Table of Fermi velocity, volume per atom and formation energy for crystals that contain calcium

The 9 crystals that contain calcium in the table come with their Fermi velocity, volume per atom and formation energy. These are PBE results from VASP.

| crystal | structure | mean Fermi velocity (×10⁵ m/s) | volume per atom (Å³) | formation energy (eV/atom) |
|---|---|---|---|---|
| CaLa2Ti | P-3m1 | 2.27 | 32.51 | 0.2904 |
| CaLa2Zr | P-3m1 | 2.58 | 33.94 | 0.1616 |
| CaLa2Hf | P-3m1 | 2.64 | 33.46 | 0.2057 |
| CaLi2Si | P4/mmm | 3.68 | 20.87 | -0.0021 |
| CaTiPN | R3m | 5.03 | 15.07 | -1.1072 |
| CaZrPN | R3m | 5.26 | 16.97 | -1.2747 |
| CaN2 | I4/mmm | 5.34 | 13.05 | -0.5087 |
| CaHfPN | R3m | 5.49 | 16.65 | -1.2842 |
| CaAlSi | P-6m2 | 6.46 | 22.39 | -0.3861 |

The highest Fermi velocity in the table belongs to CaAlSi, at 6.46 ×10⁵ m/s. The lowest belongs to CaLa2Ti, at 2.27 ×10⁵ m/s. Where the Fermi velocity is higher, the formation energy is usually lower. CaAlSi and CaZrPN go against this tendency. CaAlSi has the higher Fermi velocity (6.46 ×10⁵ m/s against 5.26 ×10⁵ m/s), but its formation energy is higher (-0.3861 eV/atom against -1.2747 eV/atom). One element moves down its group in CaLa2Ti 2.27 ×10⁵ m/s, CaLa2Zr 2.58 ×10⁵ m/s, CaLa2Hf 2.64 ×10⁵ m/s. Each step raises the Fermi velocity.

Calculations like these do not show which crystals can be made. A few of the crystals listed exist only on paper.